Table: densities of states near the Fermi level of crystals of space group P4/mmm

For 9 crystals of space group P4/mmm, the table lists densities of states near the Fermi level. These are calculated values, obtained with r2SCAN+rVV10 in VASP 6.6.1. Bear in mind that the structures were relaxed with a different method, PBEsol, before these runs. The mean atomic mass isn't a calculated result, of course: it follows directly from the formula.

\begin{tabular}{lrr}
\hline
crystal & DOS within 0.2 eV of the Fermi level (states/eV per atom) & mean atomic mass (u) \\
\hline
Nd2CrFeO6 & 1.208 & 49.2 \\
Ba2TiMoO6 & 0.253 & 51.4 \\
Ti4CuAg & 0.550 & 60.5 \\
CoIrSi4 & 0.286 & 60.6 \\
Co4NiRu5 & 1.093 & 80.0 \\
FeNi5PdRe & 0.901 & 80.2 \\
CoNiSn4 & 0.308 & 98.7 \\
CoPdSn4 & 0.372 & 106.7 \\
CoPtSn4 & 0.287 & 121.5 \\
\hline
\end{tabular}

The density of states near the Fermi level is highest for Nd2CrFeO6, at 1.208 states/eV per atom, and lowest for Ba2TiMoO6, at 0.253 states/eV per atom. As far as this table goes, knowing the density of states near the Fermi level of a crystal tells you little about its mean atomic mass. For CoNiSn4 0.308 states/eV per atom, CoPdSn4 0.372 states/eV per atom, CoPtSn4 0.287 states/eV per atom, in which each step replaces one element by the one below it in its group, the density of states near the Fermi level does not move steadily in one direction.